**A table of crystals of the Cu3Au type that contain silver with their product of resistivity and mean free path and longitudinal speed of sound**

The table covers 17 crystals of the Cu3Au type that contain silver. Its columns give the product of resistivity and mean free path and longitudinal speed of sound, computed with PBEsol in VASP 6.6.1.

<table>
<tr><th>crystal</th><th>resistivity × mean free path (×10⁻¹⁶ Ω m²)</th><th>longitudinal speed of sound (km/s)</th></tr>
<tr><td>AgMo3</td><td>7.378</td><td>5.917</td></tr>
<tr><td>AgRh3</td><td>4.783</td><td>5.484</td></tr>
<tr><td>Ni3Ag</td><td>6.601</td><td>5.462</td></tr>
<tr><td>Fe3Ag</td><td>6.946</td><td>5.371</td></tr>
<tr><td>Al3Ag</td><td>6.552</td><td>5.068</td></tr>
<tr><td>AgIr3</td><td>4.962</td><td>4.850</td></tr>
<tr><td>AgPd3</td><td>6.360</td><td>4.660</td></tr>
<tr><td>AgPt3</td><td>6.689</td><td>4.259</td></tr>
<tr><td>NiAg3</td><td>9.360</td><td>4.212</td></tr>
<tr><td>Ag3Pd</td><td>9.641</td><td>4.136</td></tr>
<tr><td>MgAg3</td><td>8.590</td><td>4.049</td></tr>
<tr><td>Ag3Pt</td><td>9.445</td><td>3.937</td></tr>
<tr><td>LiAg3</td><td>9.157</td><td>3.823</td></tr>
<tr><td>Ag3Au</td><td>9.097</td><td>3.728</td></tr>
<tr><td>InAg3</td><td>9.059</td><td>3.686</td></tr>
<tr><td>Ag3Sn</td><td>9.350</td><td>3.675</td></tr>
<tr><td>Li3Ag</td><td>10.920</td><td>3.664</td></tr>
</table>

- The highest longitudinal speed of sound belongs to AgMo3, with 5.917 km/s. The lowest longitudinal speed of sound belongs to Li3Ag, with 3.664 km/s.
- Here product of resistivity and mean free path and longitudinal speed of sound mostly move in opposite directions. A larger product of resistivity and mean free path usually comes with a lower longitudinal speed of sound.
- AgMo3 and AgIr3 break the pattern. With 7.378 ×10⁻¹⁶ Ω m² against 4.962 ×10⁻¹⁶ Ω m², AgMo3 has the larger product of resistivity and mean free path. Its longitudinal speed of sound of 5.917 km/s is higher than the 4.850 km/s of AgIr3.
- Likewise, compare Ag3Pd with InAg3. With 9.641 ×10⁻¹⁶ Ω m², Ag3Pd has the larger product of resistivity and mean free path, while InAg3 has 9.059 ×10⁻¹⁶ Ω m². Still, the longitudinal speed of sound of Ag3Pd is higher: 4.136 km/s, whereas InAg3 has 3.686 km/s.
- Compare Ni3Ag and AgPt3. The product of resistivity and mean free path is nearly equal, 6.601 ×10⁻¹⁶ Ω m² against 6.689 ×10⁻¹⁶ Ω m², but the longitudinal speed of sound is not: 5.462 km/s for Ni3Ag, 4.259 km/s for AgPt3.